### Crystals that contain tungsten compared by degree of spin polarisation near the Fermi level, density of states near the Fermi level and maximum atomic spin moment

Listed below are 6 crystals that contain tungsten, each with its degree of spin polarisation near the Fermi level, density of states near the Fermi level and maximum atomic spin moment, all calculated with optB86b-vdW as implemented in VASP. Relaxation of the crystal structures was carried out in advance with PBE+D3(BJ).

| crystal | structure | degree of spin polarisation (%) | DOS within 0.2 eV of the Fermi level (states/eV per atom) | max. spin moment of an atom (μB) |
|---|---|---|---|---|
| NaTiWO4 | P3m1 | 40.0 | 0.44 | 0.565 |
| VWS4 | P-6m2 | 33.1 | 0.34 | 0.645 |
| VWTe2S2 | P-6m2 | 32.3 | 0.40 | 0.683 |
| VWTe2Se2 | P3m1 | 33.1 | 0.30 | 0.764 |
| VWSe3S | P3m1 | 19.9 | 0.27 | 0.795 |
| VWSe4 | P-6m2 | 28.4 | 0.29 | 0.807 |

NaTiWO4 stands at the upper end of the range, with a density of states near the Fermi level of 0.44 states/eV per atom, and VWSe3S at the lower end, with 0.27 states/eV per atom. The table shows a broad inverse tendency: where the maximum atomic spin moment is larger, the density of states near the Fermi level is usually lower. One departure concerns VWTe2S2 and VWS4. With a maximum atomic spin moment of 0.683 μB, VWTe2S2 exceeds VWS4 (0.645 μB), while its density of states near the Fermi level, at 0.40 states/eV per atom, is higher than that of VWS4, at 0.34 states/eV per atom. A mean density of states near the Fermi level of 0.29 states/eV per atom is found for the 3 crystals that contain selenium, as against 0.39 states/eV per atom for the rest of the table.